# Effective hole mass and birefringence for a set of crystals of three elements

The values in the table below are the effective hole mass and birefringence of 8 crystals of three elements, calculated with r2SCAN using the unnamed code.

| crystal | structure | hole mass (mₑ) | birefringence, extraordinary less ordinary index |
|---|---|---|---|
| KSn2Cl5 | I4/mcm | 1.45 | -0.25 |
| ThSiO4 | I4_1/amd | 1.28 | 0.06 |
| Sr4CaO5 | I4/m | 0.91 | 0.00 |
| BaSr5O6 | P-62m | 0.87 | 0.03 |
| ZrHfO4 | P4/mmm | 0.71 | 0.00 |
| Y2CdS4 | spinel | 0.57 | 0.00 |
| ScAlN2 | R-3m | 0.49 | -0.03 |
| ScInN2 | R-3m | 0.43 | -0.07 |

KSn2Cl5 comes out with the largest effective hole mass in the table (1.45 mₑ), and ScInN2 with the smallest effective hole mass (0.43 mₑ). I looked for a link between the effective hole mass and the birefringence, but within this table there is none that stands out.